We calculated the maximum shift of a host atom, outward shift of the neighbours, defect formation energy and gap between filled and empty levels of 11 point defects in crystals that contain lead with PBE, using Quantum ESPRESSO. The table shows the results.

<table>
<tr><th>crystal</th><th>crystal structure</th><th>defect</th><th>max. shift of a host atom (Å)</th><th>mean outward shift of neighbours (Å)</th><th>defect formation energy (eV)</th><th>gap between filled and empty levels (eV)</th></tr>
<tr><td>BaPbS2O8</td><td>Pmc2_1</td><td>S vacancy (site 2 of 2), cell of 23 atoms</td><td>1.831</td><td>−0.38</td><td>8.55</td><td>0.385</td></tr>
<tr><td>LiPbIO</td><td>C2/m</td><td>I vacancy, cell of 23 atoms</td><td>0.649</td><td>0.38</td><td>2.93</td><td>0.000</td></tr>
<tr><td>ZrTiPb2O6</td><td>P4mm</td><td>Pb vacancy (site 2 of 2), cell of 29 atoms</td><td>0.469</td><td>0.07</td><td>4.59</td><td>0.000</td></tr>
<tr><td>ZrHfPb2O6</td><td>R3m</td><td>O vacancy (3-fold site), cell of 29 atoms</td><td>0.442</td><td>−0.02</td><td>5.01</td><td>0.721</td></tr>
<tr><td>BaCa2PbO</td><td>P4/mmm</td><td>Pb vacancy, cell of 29 atoms</td><td>0.414</td><td>0.01</td><td>2.32</td><td>0.000</td></tr>
<tr><td>Si3Pb2C5</td><td>C2</td><td>C vacancy (site 3 of 3), cell of 29 atoms</td><td>0.263</td><td>0.17</td><td>1.11</td><td>0.116</td></tr>
<tr><td>PbSbBrO2</td><td>I4mm</td><td>Pb-on-Sb antisite, cell of 25 atoms</td><td>0.258</td><td>0.25</td><td>0.31</td><td>0.000</td></tr>
<tr><td>Si5PbC6</td><td>P3m1</td><td>C vacancy (site 3 of 6), cell of 35 atoms</td><td>0.256</td><td>−0.01</td><td>2.55</td><td>0.000</td></tr>
<tr><td>PbTiO3</td><td>P4mm</td><td>Pb vacancy, +0.5% biaxial strain in the (001) plane, cell of 29 atoms</td><td>0.237</td><td>0.10</td><td>4.39</td><td>0.000</td></tr>
<tr><td>PbGeO3</td><td>R3c</td><td>Ge-on-Pb antisite, cell of 30 atoms</td><td>0.210</td><td>−0.02</td><td>0.70</td><td>0.000</td></tr>
<tr><td>Pb4Te2SeS</td><td>C2/m</td><td>S-on-Se antisite, cell of 32 atoms</td><td>0.069</td><td>−0.06</td><td>0.08</td><td>0.638</td></tr>
</table>

The defect formation energy of the S vacancy in BaPbS2O8, 8.55 eV, is the highest value in the table, and that of the S-on-Se antisite in Pb4Te2SeS, 0.08 eV, is the lowest. The defect formation energy and the maximum shift of a host atom tend to rise together: a higher defect formation energy usually goes with a larger maximum shift of a host atom. Compared with the Pb vacancy in BaCa2PbO, the Pb vacancy in PbTiO3 has a higher defect formation energy (4.39 eV against 2.32 eV) but a smaller maximum shift of a host atom (0.237 Å against 0.414 Å), which runs against the trend.

All defects are neutral. Their energies refer to atoms exchanged with the pure elements.